Calculated band gap, ionisation energy and electron affinity of films that contain silicon

Using PBE+D3(BJ) as implemented in VASP 6.6.1, we computed the band gap, ionisation energy and electron affinity of 17 films that contain silicon. The table below summarizes these values. Before these calculations, the structures had been relaxed with PBEsol.

| crystal | crystal structure | film | band gap (eV) | ionisation energy (eV) | electron affinity (eV) |
|---|---|---|---|---|---|
| SnSiO4(010) | Cmmm | 12.9 Å | 1.5 | 7.2 | 5.703 |
| SiGeO4(010) | Cmmm | 9.2 Å | 1.9 | 7.5 | 5.558 |
| Si2GeN4(010) | P2_1/m | 5.9 Å | 1.7 | 6.2 | 4.474 |
| Si3SnC4(11-20) | P3m1 | 8.0 Å | 0.6 | 5.0 | 4.463 |
| SiO2(100) | P4_32_12 | 12.6 Å | 2.5 | 6.8 | 4.336 |
| Al2SiGeO7(010) | Cm | 11.8 Å | 2.9 | 7.1 | 4.161 |
| SnGeSiC(11-20) | P3m1 | 3.7 Å | 0.7 | 4.8 | 4.006 |
| SiGeN2O(100) | P2_1 | 9.6 Å | 2.8 | 6.8 | 3.945 |
| Si3N4(0001) | P6_3/m | 5.8 Å | 2.3 | 6.2 | 3.906 |
| Si15Sb2N18(0001) | – | 7 Å, Sb at the surface | 1.5 | 5.2 | 3.727 |
| SiGeSn(001) | C2/m | 5.3 Å, H-capped | 1.3 | 4.9 | 3.627 |
| SiGe2Sn(100) | Pmn2_1 | 10.3 Å, H-capped | 0.9 | 4.5 | 3.552 |
| SiSn3(11-20) | P3m1 | 8.8 Å, H-capped | 1.2 | 4.7 | 3.504 |
| Si2N2O(010) | Cmc2_1 | 11.0 Å | 3.1 | 6.6 | 3.423 |
| SiC(110) | zinc blende | 9.2 Å, H-capped | 2.0 | 5.1 | 3.096 |
| LaSi(010) | Pnma | 4.0 Å | 0.3 | 2.6 | 2.324 |
| KAgSiO3(001) | C2/c | 10.0 Å | 2.2 | 3.9 | 1.729 |

In general, the ionisation energy is higher where the electron affinity is larger, although the trend is not strict. The trend does not hold for SnGeSiC(11-20) and Si2N2O(010). Although the electron affinity of SnGeSiC(11-20), 4.006 eV, is larger than that of Si2N2O(010), 3.423 eV, its ionisation energy is lower, at 4.8 eV against 6.6 eV. Another case that runs against the trend involves Si3SnC4(11-20) and SiGeN2O(100). Although the electron affinity of Si3SnC4(11-20) is larger (4.463 eV versus 3.945 eV), its ionisation energy (5.0 eV) is lower than that of SiGeN2O(100) (6.8 eV). The electron affinity of SnGeSiC(11-20) (4.006 eV) is close to that of SiGeN2O(100) (3.945 eV), whereas their ionisation energy is clearly different (4.8 eV and 6.8 eV).